**Density, mean nearest-neighbour distance and effective electron mass of crystals that contain cadmium from calculation**

We calculated the density, mean nearest-neighbour distance and effective electron mass of 16 crystals that contain cadmium with PBE as implemented in Quantum ESPRESSO, and the table that follows reports the values obtained.

```
crystal            density (g/cm³)  mean nearest-neighbour distance (Å)  electron mass (mₑ)
MgCdTe2 (R3m)                 4.59                                2.836               0.110
MgZnCdTe3 (P3m1)              4.84                                2.755               0.091
Cd3Sn2PbS6 (Pm)               5.73                                2.738               0.432
Cd3HgS4 (P-4m2)               5.25                                2.574               0.074
MgZnCd2Se4 (I-4)              4.78                                2.553               0.105
GaInCdSe4 (I-4)               5.16                                2.515               0.122
CaZnCdS3 (P3m1)               3.39                                2.486               0.185
CdPbF4 (P4/mmm)               6.97                                2.443               0.497
CdZnS2 (P-4m2)                4.38                                2.421               0.141
Be4CdSe5 (I-4m2)              4.63                                2.297               0.246
ZnIn4CdO8 (F-43m)             6.58                                2.152               0.162
MgCd3O4 (P-43m)               5.63                                2.088               0.114
In2Cd3GeO8 (Cm)               6.46                                2.062               0.133
MgZn3Cd2O6 (Cm)               5.46                                2.031               0.132
Mg3Zn2CdO6 (P3m1)             4.39                                2.010               0.291
NbVZnCdO7 (P1)                4.49                                1.833               1.819
```

Across this table, the effective electron mass and the density show no clear relation to each other. Measured volumes are usually slightly smaller than those from PBE, so the densities computed here are likely slightly too low.